A table of electron affinity, ionisation energy and minimum direct gap for single layers

Here we look at 8 single layers. For each one, WC calculations in GPAW 26.7.0 gave the electron affinity, ionisation energy and minimum direct gap shown in the table. Before these calculations, the structures had been relaxed with a different method, PBEsol.

\begin{tabular}{lrrr}
\hline
crystal & electron affinity (eV) & ionisation energy (eV) & minimum direct gap (eV) \\
\hline
SnS & 3.224 & 4.5 & 1.3 \\
MoTeSe & 3.675 & 5.0 & 1.3 \\
ZnBi2S4 & 4.888 & 6.0 & 1.4 \\
WTeSe & 3.303 & 4.7 & 1.4 \\
CdBi2S4 & 5.147 & 6.2 & 1.5 \\
In2SeS & 4.427 & 6.2 & 1.8 \\
CdS & 4.474 & 5.2 & 2.2 \\
Ga2SeS & 3.807 & 6.0 & 2.3 \\
\hline
\end{tabular}

Where the ionisation energy is higher, the electron affinity is usually larger too. ZnBi2S4 and In2SeS break the rule: In2SeS has a higher ionisation energy (6.2 eV against 6.0 eV) and still a smaller electron affinity (4.427 eV against 4.888 eV).